For 9 crystals of space group R-3m, we calculated the shear modulus, longitudinal speed of sound and density using MACE-MPA-0 as implemented in MACE, and the results are collected here.

| crystal | shear modulus (GPa) | longitudinal speed of sound (km/s) | density (g/cm³) |
|---|---|---|---|
| Zr3HfS8 | 59 | 5.52 | 5.315 |
| Al2PN | 35 | 6.84 | 3.470 |
| Mg6ZnSe7 | 38 | 5.07 | 4.397 |
| Mn2GaCo4Sn | 80 | 5.56 | 8.759 |
| ZrHf2Nb2N5 | 111 | 6.51 | 10.178 |
| HfNb4C5 | 182 | 8.03 | 8.730 |
| Zr3NbC2N2 | 157 | 8.22 | 7.139 |
| ZrV4N5 | 94 | 7.52 | 6.519 |
| Ge4SnSe5 | 29 | 4.15 | 5.662 |

The density and the shear modulus broadly rise together: where the density is higher, the shear modulus is mostly higher. Mn2GaCo4Sn and Zr3NbC2N2 go against this trend: Mn2GaCo4Sn has the higher density of the two (8.759 g/cm³ against 7.139 g/cm³), yet its shear modulus is lower (80 GPa against 157 GPa). The 3 crystals that contain niobium have a mean density of 8.682 g/cm³, compared with 5.687 g/cm³ for the rest.